The table lists the Poisson's ratio, mean nearest-neighbour distance and Young's modulus of 7 crystals that contain scandium, calculated with LDA in GPAW 26.7.0.

| crystal | structure | Poisson's ratio | mean nearest-neighbour distance (Å) | Young's modulus (GPa) |
|---|---|---|---|---|
| ScAg | CsCl type | 0.35 | 2.89 | 94.91 |
| Sc4Sb3As | Pm-3m | 0.27 | 2.83 | 110.71 |
| ScPt | CsCl type | 0.37 | 2.80 | 123.21 |
| YSc3Pt4Sb4 | P-43m | 0.30 | 2.71 | 155.78 |
| ScGaCu2 | Heusler | 0.34 | 2.61 | 129.65 |
| YScN2 | P4/mmm | 0.20 | 2.31 | 359.67 |
| Sc2SeO2 | I-4m2 | 0.39 | 2.12 | 83.20 |

Broadly, a higher Poisson's ratio goes with a lower Young's modulus in this set. Despite a Poisson's ratio of 0.34, higher than the 0.27 of Sc4Sb3As, ScGaCu2 has a Young's modulus of 129.65 GPa, which is higher than the 110.71 GPa of Sc4Sb3As. Of all entries, Sc2SeO2 has the highest Poisson's ratio, at 0.39, and YScN2 the lowest, at 0.20.